### Computed minimum direct gap, mean nearest-neighbour distance and electron affinity for films with (11-20) faces

The table below lists the minimum direct gap, mean nearest-neighbour distance and electron affinity of 13 films with (11-20) faces, all calculated with PBEsol in GPAW.

| crystal | crystal structure | film | minimum direct gap (eV) | mean nearest-neighbour distance (Å) | electron affinity (eV) |
|---|---|---|---|---|---|
| ZnCdSeS(11-20) | P3m1 | 4.0 Å | 2.55 | 2.3318 | 3.558 |
| AlInO3(11-20) | R3m | 6.5 Å | 1.74 | 1.8823 | 4.852 |
| Al3Ga2Sb5(11-20) | R3m | 8.7 Å | 1.09 | 2.6477 | 4.166 |
| Al3As2P(11-20) | P3m1 | 4.0 Å | 2.15 | 2.3548 | 3.823 |
| AlBN2(11-20) | P3m1 | 8.6 Å | 2.75 | 1.5935 | 2.440 |
| GeSe(11-20) | R3m | 9.8 Å | 0.73 | 2.5201 | 4.249 |
| ZnCdTeSe(11-20) | R3m | 6.4 Å | 1.56 | 2.4951 | 3.874 |
| Zn2HgTe3(11-20) | P3m1 | 6.6 Å | 1.39 | 2.6186 | 3.754 |
| AlBP2(11-20) | R3m | 8.8 Å | 0.83 | 2.0436 | 4.711 |
| ZnS(11-20) | wurtzite | 5.7 Å | 2.79 | 2.2638 | 3.437 |
| AlGeP(11-20) | P3m1 | 9.8 Å | 0.38 | 2.3655 | 4.784 |
| Y2SO2(11-20) | P-3m1 | 3.8 Å | 2.73 | 2.2094 | 2.307 |
| SnGeSiC(11-20) | R3m | 3.7 Å | 0.95 | 2.0083 | 4.122 |

The minimum direct gap ranges from 0.38 eV for AlGeP(11-20) up to 2.79 eV for ZnS(11-20). Sort the crystals by electron affinity, and their minimum direct gaps mostly run the other way. Compare AlInO3(11-20) with SnGeSiC(11-20). The electron affinity is larger for AlInO3(11-20), 4.852 eV against 4.122 eV, and still the minimum direct gap of AlInO3(11-20) is larger: 1.74 eV against 0.95 eV. A further counterexample comes from ZnS(11-20) and Y2SO2(11-20). ZnS(11-20) carries the larger electron affinity (3.437 eV against 2.307 eV), and still its minimum direct gap comes out larger, at 2.79 eV compared with 2.73 eV for Y2SO2(11-20). With an electron affinity of 4.852 eV against 4.784 eV, AlInO3(11-20) and AlGeP(11-20) look alike, yet their minimum direct gaps differ clearly: 1.74 eV for AlInO3(11-20), 0.38 eV for AlGeP(11-20). On average, the minimum direct gap comes to 2.69 eV for the 3 crystals that contain sulfur and to 1.36 eV for the rest.